For 6 crystals of space group P-42_1m, the band gaps were computed with GPAW using LDA. The values are collected in the table below. The structures used here are those obtained from a preceding relaxation with rev-vdW-DF2. Unlike the other columns, the mean atomic mass requires no calculation, since it is fixed by the formula.

| crystal | band gap (eV) | mean atomic mass (u) |
|---|---|---|
| CdMoTeO6 | 2.90 | 48.0 |
| HgWTeO6 | 2.36 | 67.6 |
| HgWSeO6 | 2.18 | 62.2 |
| HgWSO6 | 1.71 | 56.9 |
| WS3 | 0.60 | 70.0 |
| WSe3 | 0.00 | 105.2 |

The table shows a general tendency for the mean atomic mass to decrease with increasing band gap, even if individual crystals depart from it. The tendency is not without exceptions. Thus HgWTeO6 has a larger band gap than HgWSO6 (2.36 eV against 1.71 eV), yet its mean atomic mass is higher: 67.6 u compared with 56.9 u. In the series HgWSO6 1.71 eV, HgWSeO6 2.18 eV, HgWTeO6 2.36 eV, one element is replaced at each step by the next member down its group, and the band gap rises each time.